### Calculated transverse speed of sound, lattice parameter a and longitudinal speed of sound of crystals with the fcc structure

Here we look at 6 crystals with the fcc structure. For each one, PBEsol calculations in the unnamed plane-wave code gave the transverse speed of sound, lattice parameter a and longitudinal speed of sound shown in the table.

| crystal | transverse speed of sound (km/s) | a (Å) | longitudinal speed of sound (km/s) |
|---|---|---|---|
| Tc | 3.6 | 3.8328 | 6.756 |
| Ni | 3.4 | 3.4643 | 6.380 |
| Ir | 3.3 | 3.8312 | 5.607 |
| Ca | 2.2 | 5.4542 | 4.198 |
| Hf | 1.9 | 4.4202 | 3.540 |
| Au | 1.1 | 4.0817 | 3.278 |

The order by transverse speed of sound and the order by longitudinal speed of sound are identical, with no exception.